We compute the minimum direct gap and effective electron mass of 12 crystals that contain lead with AM05, using VASP, and collect the results in the table. The structures come from a prior relaxation with PBEsol. The mean atomic mass does not come from the calculations but follows from the formula.

<table>
<tr><th>crystal</th><th>mean atomic mass (u)</th><th>minimum direct gap (eV)</th><th>electron mass (mₑ)</th></tr>
<tr><td>TiSnPb2O6 (R3m)</td><td>67.7</td><td>2.70</td><td>0.871</td></tr>
<tr><td>Si4PbC5 (I-4)</td><td>38.0</td><td>2.32</td><td>0.343</td></tr>
<tr><td>TiSnPb2O6 (P4mm)</td><td>67.7</td><td>2.28</td><td>0.506</td></tr>
<tr><td>HfTi2Pb3O9 (Cmmm)</td><td>69.3</td><td>2.10</td><td>0.714</td></tr>
<tr><td>ZrTi2Pb3O9 (Cmmm)</td><td>63.5</td><td>2.08</td><td>0.678</td></tr>
<tr><td>ZrTiPb2O6 (P4mm)</td><td>64.9</td><td>2.06</td><td>0.839</td></tr>
<tr><td>Na6WPbO8 (P2)</td><td>41.1</td><td>1.83</td><td>0.688</td></tr>
<tr><td>TlPbI2Br (P2_1/m)</td><td>149.1</td><td>1.75</td><td>0.311</td></tr>
<tr><td>BaPb2S3 (P-3m1)</td><td>108.0</td><td>1.16</td><td>0.240</td></tr>
<tr><td>TlPbI2Br (P4/mmm)</td><td>149.1</td><td>1.14</td><td>0.151</td></tr>
<tr><td>MgPb2Se2S (Cmc2_1)</td><td>104.8</td><td>1.06</td><td>0.183</td></tr>
<tr><td>CdPb2Te3 (C2)</td><td>151.6</td><td>1.03</td><td>0.212</td></tr>
</table>

Crystals with a larger minimum direct gap mostly have a larger effective electron mass as well. An exception is Si4PbC5, whose minimum direct gap of 2.32 eV is larger than that of ZrTiPb2O6 (2.06 eV), while its effective electron mass, 0.343 mₑ, is smaller than that of ZrTiPb2O6, 0.839 mₑ.